The 6 carbon-doped crystals that contain nitrogen in the following table are characterised by their change in volume per atom and distance to the site's neighbours, each value being the result of a calculation with rVV10 in the unnamed plane-wave code.

```
crystal  crystal structure                     defect  change in volume (%)  mean distance to neighbours (Å)
AgNO2                 Imm2  C-doped, cell of 32 atoms                -0.155                            1.246
W2N3              P6_3/mmc  C-doped, cell of 40 atoms                 0.219                            2.048
BN                     R3m  C-doped, cell of 64 atoms                 0.396                            1.511
ZrN              rock salt  C-doped, cell of 32 atoms                 0.439                            2.300
AlB5N6                  Cm  C-doped, cell of 36 atoms                 0.916                            1.415
AlB6N7                  R3  C-doped, cell of 56 atoms                 1.034                            1.494
```

No clear connection between the change in volume per atom and the distance to the site's neighbours can be made out in this table. Among the 3 crystals that contain boron, the change in volume per atom is 0.782 % on average, while the remaining crystals give a mean of 0.168 %.